Computed change in volume per atom and distance to the site's neighbours across point defects in crystals that contain carbon

For this exercise we computed the change in volume per atom and distance to the site's neighbours of 13 point defects in crystals that contain carbon with PBE, using GPAW, and collected the results in the following table.

```
crystal  crystal structure                                            defect  change in volume (%)  mean distance to neighbours (Å)
ScTaInC              P-6m2                                          12.5% Pb                   0.2                            3.218
Ta3AlC2           P6_3/mmc                                          16.7% Fe                  -0.1                            2.977
Si2Ge2C                R3m                        Bi-doped, cell of 30 atoms                   2.3                            2.675
Si6Ge5C               Pmm2                        In-doped, cell of 24 atoms                   2.8                            2.539
ZrNb2C3              P-3m1                                           16.7% O                   0.3                            2.393
SiSnC2                P3m1                                          11.1% Bi                   1.5                            2.299
SiPbC2                 R3m  14.3% Bi, −1% biaxial strain in the (0001) plane                   1.1                            2.259
HfTiC2                Pmmn                        Mo-doped, cell of 32 atoms                  -0.2                            2.214
GeSnC2                P3m1                                          12.5% Sb                   2.0                            2.177
TiSiC2              P6_3mc                                            25% Sb                   6.2                            2.149
Si2GeC               P-4m2                                          12.5% Ga                   0.3                            2.134
V4AlC3            P6_3/mmc                                           16.7% B                   0.9                            2.133
SnGeSiC               P3m1                                           11.1% B                   0.4                            1.998
```

The change in volume per atom is largest for TiSiC2 with 25% Sb, at 6.2 %, and smallest for Mo-doped HfTiC2, at -0.2 %. Knowing the distance to the site's neighbours of a crystal here tells you little about its change in volume per atom, since the two show no clear connection. A mean change in volume per atom of 2.1 % is found for the 7 crystals that contain silicon, against 0.5 % for all the others. Compare TiSiC2 with 25% Sb and Si2GeC with 12.5% Ga: their distance to the site's neighbours is almost the same (2.149 Å and 2.134 Å), but their change in volume per atom clearly differs, 6.2 % against 0.3 %.